Calculated Poisson's ratio, longitudinal speed of sound and estimated Vickers hardness for crystals of space group Pmm2

Below are the Poisson's ratio, longitudinal speed of sound and estimated Vickers hardness for 14 crystals of space group Pmm2. All values were calculated with PET-OMAD-S using UPET 0.3.1.

\begin{tabular}{lrrr}
\hline
crystal & Poisson's ratio & longitudinal speed of sound (km/s) & estimated Vickers hardness (GPa) \\
\hline
AlGaSbAs & 0.2579 & 4.6 & 5 \\
GeSn6C5 & 0.2497 & 5.4 & 10 \\
Al2Ga2SbAs3 & 0.2606 & 4.8 & 5 \\
AlInSbP & 0.3066 & 4.5 & 4 \\
Al4GaInAs4P2 & 0.2801 & 5.4 & 5 \\
In6Sb3AsP2 & 0.3048 & 3.8 & 3 \\
Al4Sb3P & 0.2759 & 4.9 & 4 \\
Ga4SbAs2P & 0.2590 & 4.6 & 5 \\
Ga4SbAs2N & 0.2987 & 4.6 & 5 \\
In2SbAs & 0.3058 & 3.6 & 3 \\
Ga6Sb3AsP2 & 0.2673 & 4.4 & 5 \\
Al2In2Sb3As & 0.2898 & 4.0 & 4 \\
In7BAs8 & 0.3095 & 4.0 & 4 \\
In4SbAs2P & 0.3028 & 3.9 & 4 \\
\hline
\end{tabular}

For the Poisson's ratio, the extremes are In7BAs8 at 0.3095 and GeSn6C5 at 0.2497. A higher Poisson's ratio mostly goes with a lower estimated Vickers hardness in this table. Against this tendency, Ga4SbAs2N has a higher Poisson's ratio than Al4Sb3P (0.2987 against 0.2759) and still a higher estimated Vickers hardness (5 GPa against 4 GPa).